## Computed minimum direct gaps for crystals of two elements

Below are calculated minimum direct gaps for 9 crystals of two elements. The values come from G0W0@PBE calculations run in VASP. Geometries were taken from a prior relaxation with r2SCAN. The mean atomic mass is not a result of the calculations. It follows from the formula.

| crystal | structure | mean atomic mass (u) | minimum direct gap (eV) |
|---|---|---|---|
| TiO2 | P3_221 | 27 | 5.69 |
| BN | wurtzite | 12 | 10.22 |
| Mg2C | antifluorite | 20 | 2.18 |
| ZrC | zinc blende | 52 | 0.51 |
| SnC | P6_3mc | 65 | 1.29 |
| TiO2 | rutile | 27 | 3.15 |
| Si3Ge5 | Cm | 56 | 0.74 |
| Si5Sn | I-4m2 | 43 | 0.81 |
| Ga2O3 | R-3c | 37 | 4.90 |

Mean atomic mass and minimum direct gap mostly move in opposite directions in this set. SnC has a higher mean atomic mass than ZrC, 65 u against 52 u, but a larger minimum direct gap, 1.29 eV against 0.51 eV. This runs against the trend.

Likewise, Ga2O3 has a higher mean atomic mass than Mg2C (37 u vs. 20 u) but the larger minimum direct gap of the two (4.90 eV vs. 2.18 eV). BN marks the upper end of the minimum direct gap range with 10.22 eV, and ZrC the lower end with 0.51 eV. Averaged over the 3 crystals that contain carbon, the minimum direct gap is 1.33 eV, against 4.25 eV for the rest.